## Crystals that contain lanthanum: density, band gap and mean nearest-neighbour distance

This page gathers density, band gap and mean nearest-neighbour distance for 6 crystals that contain lanthanum. None of these numbers are measured. They come from PBE calculations run in Quantum ESPRESSO. The mean atomic mass does not come out of the calculations but follows from the chemical formula.

| crystal | structure | density (g/cm³) | band gap (eV) | mean atomic mass (u) | mean nearest-neighbour distance (Å) |
|---|---|---|---|---|---|
| La3YO6 | P3m1 | 6.26 | 3.91 | 60 | 2.38 |
| RbLaZr2O6 | P4/mmm | 5.77 | 2.99 | 50 | 2.25 |
| La2ZnP2Te | P-6m2 | 4.37 | 1.24 | 89 | 2.64 |
| LaYN2 | P4/mmm | 6.32 | 0.00 | 64 | 2.56 |
| La2PdSiO6 | P4/mmm | 6.86 | 0.00 | 51 | 2.03 |
| La2Sn | P6_3/mmc | 6.79 | 0.00 | 132 | 3.34 |

On the whole, a higher density goes with a smaller band gap in this table. Expect some exceptions. The tendency does not hold for La3YO6 and La2ZnP2Te. The density of La3YO6 is 6.26 g/cm³ and that of La2ZnP2Te is 4.37 g/cm³, but the band gap of La3YO6 (3.91 eV) is larger than that of La2ZnP2Te (1.24 eV). Crystals that contain oxygen (3 of them) have a mean band gap of 2.30 eV, whereas the other crystals average 0.41 eV.